For a first look at films with (11-20) faces, the table shows the ionisation energy, surface energy and minimum direct gap of 8 of them, as calculated with PBEsol in VASP.

<table>
<tr><th>crystal</th><th>crystal structure</th><th>film</th><th>ionisation energy (eV)</th><th>surface energy (J/m²)</th><th>minimum direct gap (eV)</th></tr>
<tr><td>AlGa2In2P5(11-20)</td><td>R3m</td><td>6.0 Å</td><td>5.395</td><td>0.81</td><td>0.634</td></tr>
<tr><td>HgSnN2(11-20)</td><td>R3m</td><td>3.6 Å</td><td>5.393</td><td>0.71</td><td>1.221</td></tr>
<tr><td>Mg2Zn2SeS3(11-20)</td><td>P3m1</td><td>3.9 Å</td><td>6.288</td><td>0.40</td><td>2.933</td></tr>
<tr><td>ZnGeO3(11-20)</td><td>R-3</td><td>10.0 Å</td><td>7.333</td><td>1.28</td><td>1.859</td></tr>
<tr><td>AlIn2Sb2As(11-20)</td><td>P3m1</td><td>8.8 Å</td><td>4.821</td><td>0.40</td><td>1.057</td></tr>
<tr><td>CdPb3S4(11-20)</td><td>R-3m</td><td>6.1 Å</td><td>4.747</td><td>0.52</td><td>0.504</td></tr>
<tr><td>GaAgTeSe(11-20)</td><td>P3m1</td><td>3.8 Å</td><td>5.717</td><td>−0.06</td><td>1.734</td></tr>
<tr><td>KSn2AsBr2(11-20)</td><td>P-6m2</td><td>8.3 Å</td><td>4.038</td><td>0.26</td><td>0.590</td></tr>
</table>

- The minimum direct gap runs from 0.504 eV for CdPb3S4(11-20) up to 2.933 eV for Mg2Zn2SeS3(11-20).
- There is a tendency here: a higher ionisation energy usually goes along with a larger minimum direct gap.
- AlGa2In2P5(11-20) and HgSnN2(11-20) go against this. With 5.395 eV, AlGa2In2P5(11-20) has the higher ionisation energy (for HgSnN2(11-20) it is 5.393 eV), but the minimum direct gap of AlGa2In2P5(11-20), 0.634 eV, is smaller than that of HgSnN2(11-20), 1.221 eV.